Mean nearest-neighbour distance and lattice parameter c across crystals with the rutile structure

In this section we look at 13 crystals with the rutile structure, whose mean nearest-neighbour distance and lattice parameter c were calculated with PET-MAD-S 1.6 in UPET and are given in the table below. Only the mean atomic mass stands apart from the calculated values, because it is determined by the formula.

```
crystal  mean nearest-neighbour distance (Å)  mean atomic mass (u)   c (Å)
Li2O                                   1.891                    10  3.0563
TiO2                                   1.947                    27  2.9507
TaO2                                   2.000                    71  2.8602
Zr2N                                   2.265                    65  3.3044
CdCl2                                  2.614                    61  3.9139
Rb2O                                   2.795                    62  4.4143
CdF2                                   2.212                    50  3.5217
CaCl2                                  2.745                    37  4.1838
Na2O                                   2.273                    21  3.6438
WO2                                    1.964                    72  2.6867
MgCl2                                  2.485                    32  3.7087
Hf2N                                   2.215                   124  3.2317
K2O                                    2.647                    31  4.2326
```

On the whole, crystals with a larger mean nearest-neighbour distance also tend to have a larger lattice parameter c, although the trend is not without exceptions. Looking closely, TaO2 and Li2O do not fit the pattern. The mean nearest-neighbour distance is 2.000 Å for TaO2 and 1.891 Å for Li2O, while the lattice parameter c is 2.8602 Å for TaO2 and 3.0563 Å for Li2O, so the lattice parameter c of TaO2 is smaller. Consider Li2O 1.891 Å, Na2O 2.273 Å, K2O 2.647 Å, Rb2O 2.795 Å. Here one element moves down its group of the periodic table, and the mean nearest-neighbour distance grows steadily from one member to the next.